Table contents: transverse speed of sound and lattice parameter c of 13 crystals of space group Cc that contain sulfur, from PET-OMAD-S calculations performed with UPET. The mean atomic mass column is obtained from composition alone, not from the calculations.

```
crystal      transverse speed of sound (km/s)  mean atomic mass (u)  c (Å)
Ag2HgSnTe3S                             1.389                 118.7  8.827
GaCuSeS                                 2.425                  61.1  6.580
AlInS3                                  2.264                  47.6  7.198
Cu2HgPbSeS3                             1.555                  88.8  7.914
GaInS3                                  2.086                  56.1  7.214
SiS2                                    2.806                  30.7  9.651
MgAg2SnTe3S                             1.546                  96.7  8.787
Al2S3                                   3.373                  30.0  6.982
Ga2S3                                   2.627                  47.1  7.009
AgHgPS3                                 1.649                  72.6  7.602
Ga2TeSeS                                1.971                  75.6  7.126
AlGaTeS2                                2.275                  57.7  7.058
CdAg2SnTe3S                             1.497                 107.7  8.825
```

The highest transverse speed of sound is found for Al2S3, the lowest transverse speed of sound for Ag2HgSnTe3S. The data show a general trend of mean atomic mass falling with increasing transverse speed of sound. For GaCuSeS and AlInS3 the trend does not hold: GaCuSeS has the higher transverse speed of sound (2.425 km/s, 2.264 km/s for AlInS3), and its mean atomic mass of 61.1 u is higher than the 47.6 u of AlInS3. Crystals that contain silver (4 in total) show a mean transverse speed of sound of 1.520 km/s, compared with 2.376 km/s for the others.